## Computed maximum atomic spin moment and density of states near the Fermi level for a set of films with (001) faces

The table below lists the maximum atomic spin moment and density of states near the Fermi level of 10 films with (001) faces. All values were calculated with r2SCAN in VASP 6.6.1. The crystal structures used here were relaxed beforehand with PBEsol.

| crystal | crystal structure | film | max. spin moment of an atom (μB) | DOS within 0.2 eV of the Fermi level (states/eV per atom) |
|---|---|---|---|---|
| MnAs(001) | Pnma | 11.9 Å | 3.5 | 0.516 |
| FeNi2(001) | P2/m | 12.1 Å | 3.1 | 0.827 |
| MgMnGe(001) | P4/nmm | 19.3 Å | 2.7 | 0.514 |
| Fe2MoB4(001) | Immm | 6.3 Å | 2.1 | 0.329 |
| FeB(001) | Cmcm | 7.4 Å | 2.1 | 0.513 |
| CoIr2(001) | C2/c | 10.8 Å | 1.9 | 1.129 |
| Ni3S2O(001) | – | 14 Å, O at the surface | 1.3 | 0.545 |
| Ti2Co(001) | I4/mmm | 9.5 Å | 1.1 | 1.248 |
| NiCu(001) | C2/m | 12.7 Å | 0.6 | 0.919 |
| Ti3O5(001) | Cmcm | 9.9 Å | 0.4 | 0.341 |

The largest maximum atomic spin moment in the table belongs to MnAs(001) (3.5 μB), and the smallest to Ti3O5(001) (0.4 μB). The values in the table do not show any clear tendency linking the maximum atomic spin moment with the density of states near the Fermi level.